### Calculated electron affinity, band gap and ionisation energy of films with (010) faces

The table below lists the electron affinity, band gap and ionisation energy of 10 films with (010) faces, all calculated with PBEsol in GPAW 26.7.0 with local orbitals. Each structure entered these calculations after a prior relaxation with r2SCAN.

| crystal | crystal structure | film | electron affinity (eV) | band gap (eV) | ionisation energy (eV) |
|---|---|---|---|---|---|
| CaH2(010) | Pnma | 5.4 Å | 1.235 | 3.282 | 4.517 |
| ScOF(010) | P2_1/c | 5.1 Å | 1.173 | 2.780 | 3.953 |
| Zn5Te4Se(010) | Cm | 8.5 Å | 3.467 | 1.840 | 5.307 |
| In4AsP3(010) | Cm | 6.3 Å | 4.165 | 1.237 | 5.402 |
| Cd3SeS2(010) | Imm2 | 12.6 Å | 4.624 | 1.231 | 5.855 |
| ZnCd2Te2Se(010) | Imm2 | 6.6 Å | 4.028 | 1.167 | 5.195 |
| Ge6TeSe5(010) | Cm | 11.9 Å | 4.049 | 0.869 | 4.918 |
| Ge2BiSbTe5(010) | Cm | 12.1 Å | 3.874 | 0.653 | 4.527 |
| PbTe(010) | NiAs type | 15.5 Å | 4.191 | 0.396 | 4.588 |
| HfTiS4(010) | Cmmm | 8.4 Å | 5.934 | 0.270 | 6.204 |

The ionisation energy ranges from 3.953 eV for ScOF(010) up to 6.204 eV for HfTiS4(010). There is a general tendency for the ionisation energy to be higher in crystals whose electron affinity is larger. The tendency does not hold for every pair. PbTe(010) has the larger electron affinity (4.191 eV against 3.467 eV for Zn5Te4Se(010)), yet its ionisation energy of 4.588 eV is lower than that of Zn5Te4Se(010), at 5.307 eV.